This table records the Debye temperature, bulk modulus and volume per atom obtained for 16 crystals of space group I4/mmm. All values were calculated with PET-OMAD-S in UPET.

```
crystal     elastic Debye temperature (K)  bulk modulus (GPa)  volume per atom (Å³)
Ti2VC3                                856                 252                  9.49
BaCaPd4Sb4                            210                  71                 23.44
BaZn2Si2                              350                  66                 19.81
LaNi2B2C                              405                 162                 11.44
Al3Cu                                 355                  89                 14.76
TiAl3                                 644                 100                 15.60
WSi2                                  570                 214                 13.38
Nb8In                                 217                 142                 18.01
YSc2AlN4                              777                 195                 11.40
CaRh2Si2                              446                 125                 16.31
Ge3Te2S                               276                  54                 23.59
BaMg2Si2                              394                  48                 23.25
YCo2B2                                586                 150                 11.44
V2Sn                                  392                 151                 15.38
LuPd2Si2                              286                 134                 16.30
Zn2Pd3                                304                 162                 13.85
```

- As a tendency, the bulk modulus was lower for crystals with a larger volume per atom.
- One exception was Nb8In: its volume per atom was larger than that of Al3Cu (18.01 Å³ against 14.76 Å³), yet its bulk modulus was higher (142 GPa against 89 GPa).
- Of all entries, the bulk modulus of Ti2VC3 was highest (252 GPa), and that of BaMg2Si2 was lowest (48 GPa).
- The mean bulk modulus was 62 GPa for the 3 crystals that contain barium, and 148 GPa for the rest.